### Point defects in crystals that contain indium compared by change in volume per atom and distance to the site's neighbours

Below are change in volume per atom and distance to the site's neighbours of 10 point defects in crystals that contain indium, calculated with SevenNet-l3i5+D3(BJ) using SevenNet 0.13.0.

| crystal | crystal structure | defect | change in volume (%) | mean distance to neighbours (Å) |
|---|---|---|---|---|
| ScInN2 | P3m1 | Ge-doped, cell of 36 atoms | 1.236 | 1.8988 |
| InGaZnO4 | R3m | Cd-doped, cell of 28 atoms | 3.547 | 2.1740 |
| AlInBi2 | P-4m2 | Si-doped, cell of 32 atoms | 0.062 | 2.7200 |
| GaInSe2 | P-3m1 | 25% Pb, −1.2% biaxial strain in the (0001) plane | 0.744 | 2.8704 |
| Ga4In3As2P5 | Cm | Se-doped, cell of 28 atoms | 0.673 | 2.6045 |
| In2SiGeO7 | Cm | 16.7% Mg | -1.300 | 2.1180 |
| In4Se3S | P3m1 | 25% Pb, +1% biaxial strain in the (0001) plane | 0.877 | 2.9240 |
| Ga2In2Te3S | P3m1 | 12.5% Mg | -0.803 | 2.5961 |
| Sc3AlInN5 | R3m | Hg-doped, cell of 40 atoms | 2.718 | 2.3327 |
| Al2GaInN4 | Cm | S-doped, cell of 32 atoms | 3.691 | 2.2578 |

I see no consistent link between the distance to the site's neighbours and the change in volume per atom in these data. In4Se3S with 25% Pb tops the table in distance to the site's neighbours with 2.9240 Å, while Ge-doped ScInN2 sits at the bottom with 1.8988 Å. The distance to the site's neighbours averages 2.1631 Å over the 3 crystals that contain nitrogen and 2.5724 Å over the rest.